## On the density and band gap of crystals of space group P1

The following table gathers calculated density and band gap for 16 crystals of space group P1. The calculations were performed in GPAW at the r2SCAN level.

| crystal | density (g/cm³) | band gap (eV) |
|---|---|---|
| Al4Co2CuPt | 7.802 | 0.0 |
| SiGe | 4.289 | 0.0 |
| Si3Ge2Sn3 | 5.123 | 0.0 |
| TaNbMo2As8 | 8.378 | 0.0 |
| Cd2GeSnAsP3 | 4.931 | 0.7 |
| AlGaInSb3 | 5.180 | 0.8 |
| In2CdTe4 | 5.620 | 0.9 |
| Si5C7 | 3.340 | 1.1 |
| Al4Cu4TeSe3S4 | 4.291 | 1.7 |
| Al5Ga3As8 | 4.270 | 1.8 |
| Ge2SnS4O2 | 3.582 | 1.9 |
| Ge2SnS2O4 | 4.064 | 2.2 |
| TiGe2S2O4 | 3.351 | 2.5 |
| ZrGe2S2O4 | 3.847 | 2.8 |
| SiGe3N4O2 | 4.160 | 3.9 |
| Si3GeN4O2 | 3.284 | 4.9 |

The 6 crystals that contain oxygen have a mean band gap of 3.0 eV, the remainder one of 0.7 eV. Taken as a whole, the table shows the density decreasing as the band gap increases, albeit not in every case. Compare SiGe3N4O2 with Si5C7: the band gap is larger for SiGe3N4O2 (3.9 eV, against 1.1 eV), whereas the density is higher (4.160 g/cm³, against 3.340 g/cm³).